Computed minimum direct gaps of crystals that contain oxygen

We calculate the minimum direct gaps of 8 crystals that contain oxygen with PBE in ABINIT 10.8.3 and collect the values in the table below. The calculations start from structures already relaxed with PBEsol. Unlike the other columns, the mean atomic mass follows directly from the formula.

| crystal | structure | minimum direct gap (eV) | mean atomic mass (u) |
|---|---|---|---|
| Sr2TaAlO6 | P4/mmm | 1.764 | 47.9 |
| Ba3P2O8 | R-3m | 5.391 | 46.3 |
| TaNbO5 | P2_1/m | 2.836 | 50.6 |
| PbTiO3 | P4mm | 2.407 | 60.6 |
| Ga2InBiO6 | P-3m1 | 1.774 | 55.9 |
| ZnSiO3 | Cm | 1.238 | 28.3 |
| RbNbO3 | Amm2 | 3.003 | 45.3 |
| Na2ZrMoO6 | R3 | 2.086 | 32.9 |

The minimum direct gap peaks at 5.391 eV for Ba3P2O8 and bottoms out at 1.238 eV for ZnSiO3. The mean atomic mass and the minimum direct gap show no clear relation in this table.